I calculated density, transverse speed of sound and longitudinal speed of sound for 10 crystals of space group Imm2 with SevenNet-l3i5, using SevenNet 0.13.0. The results are collected in the table below.

| crystal | density (g/cm³) | transverse speed of sound (km/s) | longitudinal speed of sound (km/s) |
|---|---|---|---|
| AlB2N3 | 3.40 | 6.993 | 12.04 |
| AlB2P3 | 2.84 | 4.994 | 9.33 |
| Zr2NbCN2 | 7.20 | 4.121 | 7.46 |
| CuSi2P3 | 3.30 | 3.400 | 6.49 |
| AlB2As3 | 4.68 | 3.054 | 5.35 |
| Al4Ag3AuO8 | 6.85 | 2.874 | 5.83 |
| BaSrCuO3 | 5.70 | 2.822 | 5.11 |
| YGaCu2O4 | 5.39 | 2.759 | 5.81 |
| AlB2Sb3 | 5.22 | 2.571 | 4.58 |
| Ag7AuSn | 10.56 | 1.149 | 3.15 |

I find the highest transverse speed of sound for AlB2N3 (6.993 km/s) and the lowest for Ag7AuSn (1.149 km/s). Sorting by transverse speed of sound shows a tendency: the crystals with a higher transverse speed of sound mostly have a higher longitudinal speed of sound. This does not hold for AlB2As3 and Al4Ag3AuO8. Although AlB2As3 has the higher transverse speed of sound (3.054 km/s against 2.874 km/s), its longitudinal speed of sound of 5.35 km/s is lower than that of Al4Ag3AuO8, 5.83 km/s. I separated the 4 crystals that contain boron from the rest. Their mean transverse speed of sound is 4.403 km/s, that of the rest 2.854 km/s.